### Computed formation energy, mean nearest-neighbour distance and density for a set of crystals of space group I-4m2

Using CP2K at the LDA level, the formation energy, mean nearest-neighbour distance and density were computed for 16 crystals of space group I-4m2, and the table below reports them. The mean atomic mass is taken from the chemical formula and does not depend on the calculations.

```
crystal     formation energy (eV/atom)  mean atomic mass (u)  mean nearest-neighbour distance (Å)  density (g/cm³)
Hg5TeS4                         −0.232                 125.9                                 2.56              7.9
Ga5In3Sb8                       −0.106                 104.2                                 2.67              5.8
In7SbAs6                        −0.185                  98.2                                 2.64              5.7
AlIn2Sb2As                      −0.160                  95.8                                 2.64              5.3
InGe                             0.190                  93.7                                 2.80              7.2
AlIn2SbAs2                      −0.221                  88.0                                 2.58              5.3
Ga3Sb2As                        −0.183                  87.9                                 2.54              5.6
In2BSb2P                         0.195                  85.8                                 2.44              5.7
Ga7SbAs6                        −0.288                  75.7                                 2.45              5.5
AlSb                             0.046                  74.4                                 2.79              5.5
Ga2CuPSe2                       −0.447                  65.3                                 2.35              5.3
GeSb2S4                         −0.229                  63.5                                 2.66              4.8
Mg4SbI2N                        −0.561                  60.8                                 2.51              4.3
GaIn2N3                         −0.357                  56.9                                 2.05              6.8
Si2Ge                            0.018                  42.9                                 2.35              3.5
Si5C                             0.242                  25.4                                 2.14              2.6
```

As a broad tendency, the crystals with a higher density are also the ones with a higher mean atomic mass, though not in every case. Not every pair fits the tendency. The density of GaIn2N3 (6.8 g/cm³) is higher than that of AlIn2Sb2As (5.3 g/cm³), but the mean atomic mass of GaIn2N3, 56.9 u, is lower than the 95.8 u found for AlIn2Sb2As.

Although its atoms are heavier, AlIn2Sb2As is the less dense of the two because they take up more room, with a volume per atom of 29.8 Å³ against 13.8 Å³ for GaIn2N3. Since density is the mean atomic mass divided by the volume per atom, the larger volume accounts for the difference. The highest density in this set belongs to Hg5TeS4 (7.9 g/cm³), and the lowest density belongs to Si5C (2.6 g/cm³).